UPET calculations with PET-MAD-S 1.6 provided the defect formation energy and maximum shift of a host atom of the 17 palladium vacancies in the table.

```
crystal	crystal structure	defect	defect formation energy (eV)	max. shift of a host atom (Å)
SrPd2	cubic Laves	Pd vacancy, cell of 23 atoms	1.8	0.029
Pd5GeSn	P4/mmm	Pd vacancy (12-fold site), cell of 27 atoms	1.0	0.038
LaScPd6	P4/mmm	Pd vacancy (next to 8 Pd and 4 Sc), cell of 31 atoms	2.0	0.044
Pd	P6_3/mmc	Pd vacancy (site 2 of 2), cell of 35 atoms	1.5	0.050
LiPd	WC type	Pd vacancy, cell of 35 atoms	0.9	0.051
Pd2Pt	P-3m1	Pd vacancy (next to 9 Pd and 3 Pt), cell of 23 atoms	1.3	0.064
PdS	P4_2/m	Pd vacancy (site 1 of 3), cell of 31 atoms	2.3	0.066
ScPd7As2	I4/mmm	Pd vacancy (10-fold site), cell of 29 atoms	0.8	0.069
CdPd5As	P4/mmm	Pd vacancy (12-fold site), cell of 27 atoms	1.2	0.079
PdSe	NiAs type	Pd vacancy, cell of 35 atoms	-0.4	0.080
Al3Pd2	P-3m1	Pd vacancy, cell of 29 atoms	0.8	0.082
BaPd2As2	P4/mmm	Pd vacancy, cell of 29 atoms	0.9	0.085
NaPd3O4	Pm-3n	Pd vacancy, cell of 31 atoms	3.3	0.087
HfPdSi	Pnma	Pd vacancy, cell of 23 atoms	2.7	0.103
Li2AlPd	F-43m	Pd vacancy, cell of 31 atoms	2.4	0.133
NbPd2MoSi2	Pmn2_1	Pd vacancy (site 1 of 2), cell of 23 atoms	1.6	0.209
Pd6Si2Ge	P-62m	Pd vacancy (4-fold site), cell of 26 atoms	1.3	0.255
```

The defect formation energy is highest for the Pd vacancy in NaPd3O4, at 3.3 eV, and lowest for the Pd vacancy in PdSe, at −0.4 eV. The maximum shift of a host atom does not vary in any consistent way with the defect formation energy among these crystals. The defects considered are neutral. Their energies are given with respect to exchange of atoms with the pure elements.